### Comparing electron affinity and ionisation energy across sheets that contain sulfur

We use VASP 6.6.1 with r2SCAN+rVV10 to calculate the electron affinity and ionisation energy of 11 sheets that contain sulfur. The table shows the results. For the geometry, we rely on a prior relaxation with PBE+D3(BJ).

| crystal | form | electron affinity (eV) | ionisation energy (eV) |
|---|---|---|---|
| Bi4Te3S3 | 2 layers | 5.003 | 5.3 |
| TiSnS4 | single layer | 6.375 | 6.6 |
| HfSeS | single layer | 5.039 | 6.1 |
| ZrSeS | 2 layers | 5.825 | 6.7 |
| GeSnS4 | single layer | 5.568 | 6.8 |
| GeS2 | 2 layers | 4.268 | 5.9 |
| ZrS2 | parallel, S over a deeper S | 5.390 | 6.7 |
| Bi2Se2S | parallel, Se over S | 5.068 | 5.8 |
| SnS2 | 2 layers | 5.308 | 7.0 |
| WS2 | turned 180°, S over a hollow | 3.906 | 5.5 |
| HfS2 | single layer | 5.127 | 6.7 |

At 7.0 eV, the ionisation energy of SnS2 is the highest ionisation energy in the table. The lowest ionisation energy belongs to Bi4Te3S3, with 5.3 eV. As a rule, the table shows a larger electron affinity for crystals whose ionisation energy is higher. SnS2 does not follow this trend. Its ionisation energy is higher than that of TiSnS4 (7.0 eV against 6.6 eV), but its electron affinity is smaller (5.308 eV against 6.375 eV). If we split the table, the 3 crystals that contain tin reach a mean ionisation energy of 6.8 eV, and the rest reach 6.1 eV.